### Crystals of space group R-3m: elastic constant C33, elastic constant C44, Debye temperature and density

Below you will find 11 crystals of space group R-3m, each with its elastic constant C33, elastic constant C44, Debye temperature and density as calculated in the unnamed code with PBEsol.

```
crystal	C33 (GPa)	C44 (GPa)	elastic Debye temperature (K)	density (g/cm³)
Sc4AlN5	466	151.67	906.17	4.345
Nb2Co3Mo	432	97.90	480.35	9.510
Mg2SeS	135	49.46	460.95	3.527
Hf2AlN	258	89.97	394.87	10.669
ZrTaGe2	178	111.31	319.96	9.320
Cd2SeS	118	38.31	272.72	6.657
MgIn	75	27.53	229.67	5.030
SnPb6Te7	66	46.21	190.92	8.083
Cu3AgO2	102	6.53	184.00	6.652
K4CdAs2	38	4.92	170.27	2.652
Cs4TiGeCl12	21	5.51	144.26	3.369
```

Of the crystals in the table, Sc4AlN5 has the highest elastic constant C44 (151.67 GPa) and K4CdAs2 the lowest elastic constant C44 (4.92 GPa). There is a tendency for a higher Debye temperature to go with a higher elastic constant C44. It is a tendency, not a strict rule. An example that does not fit is Mg2SeS, whose Debye temperature of 460.95 K is higher than the 319.96 K of ZrTaGe2, while its elastic constant C44, at 49.46 GPa, is lower than the 111.31 GPa of ZrTaGe2.